The following table holds calculated values of the distance to the site's neighbours and change in volume per atom for 8 point defects in crystals that contain aluminium. The calculations were done with r2SCAN in the unnamed plane-wave code.

| crystal | crystal structure | defect | mean distance to neighbours (Å) | change in volume (%) |
|---|---|---|---|---|
| AlNi | CsCl type | Cd-doped, cell of 32 atoms | 2.6330 | 3.056 |
| AlRu | CsCl type | Cd-doped, cell of 32 atoms | 2.7274 | 1.465 |
| Al2Ru | I4/mmm | Cd-doped, cell of 48 atoms | 2.8447 | 0.969 |
| GaAlAs2 | P3m1 | Cd-doped, cell of 48 atoms | 2.5855 | 0.816 |
| Al | fcc | 6.25% Ta | 2.8261 | 0.205 |
| Al2Pd | antifluorite | 6.25% Pt | 2.5524 | -0.012 |
| AlSb | zinc blende | Ni-doped, cell of 54 atoms | 2.5211 | -0.756 |
| Zr2Al4C5 | R-3m | N-doped, cell of 33 atoms | 2.0559 | -0.932 |

The distance to the site's neighbours ranges from 2.0559 Å for N-doped Zr2Al4C5 to 2.8447 Å for Cd-doped Al2Ru. Where the change in volume per atom is larger, the distance to the site's neighbours is mostly larger too. An exception is seen with Cd-doped AlNi and Cd-doped Al2Ru: Cd-doped AlNi has the larger change in volume per atom (3.056 % against 0.969 %), yet its distance to the site's neighbours (2.6330 Å) is smaller than that of Cd-doped Al2Ru (2.8447 Å).